## Crystals with the cubic Laves structure, calculated transverse speed of sound, elastic constant C12 and volume per atom

For 6 crystals with the cubic Laves structure, the transverse speed of sound, elastic constant C12 and volume per atom were calculated with SevenNet-l3i5 in SevenNet. The values are given below.

```
crystal  transverse speed of sound (km/s)  C12 (GPa)  volume per atom (Å³)
NbZn2                                2.63     103.83                  15.1
LuAl2                                2.39      61.33                  19.4
HfNb2                                0.72     131.01                  19.8
CaAl2                                3.19      40.59                  21.5
SrAl2                                2.56      32.43                  23.7
BaAl2                                2.10      33.41                  26.2
```

Where the volume per atom is larger, the elastic constant C12 is mostly lower. Against the tendency, the elastic constant C12 of HfNb2 is higher than that of NbZn2 (131.01 GPa against 103.83 GPa), although HfNb2 has the larger volume per atom (19.8 Å³ against 15.1 Å³). The volume per atom rises step by step along CaAl2 21.5 Å³, SrAl2 23.7 Å³, BaAl2 26.2 Å³, where only one element changes, down its group.